Calculated values of band gaps across crystals of 5 elements

For 7 crystals of 5 elements, the band gaps were calculated with r2SCAN-L using VASP 6.6.1, and the results are collected in the table below. The crystal structures were relaxed beforehand with r2SCAN. Note on the mean atomic mass: it follows from the composition and is not an output of the calculations.

```
crystal        structure  band gap (eV)  mean atomic mass (u)
Cu2HgSiTe3Se          P1            0.4                   102
Mg2Ag4GeSnSe8         C2            0.7                    81
Cu2HgSiTe3Se          Cc            0.0                   102
Al4Cu4Te3SeS4         P1            1.4                    60
Cu2HgSiTe3Se          Cm            0.0                   102
Al4Cu4TeSe3S4         P1            1.6                    53
Al2Cu2TeSeS2          P1            1.5                    56
```

Averaged over the 3 crystals that contain sulfur, the band gap is 1.5 eV. The remaining crystals average 0.3 eV. The band gap and the mean atomic mass broadly move in opposite directions: crystals with a larger band gap mostly show a lower mean atomic mass.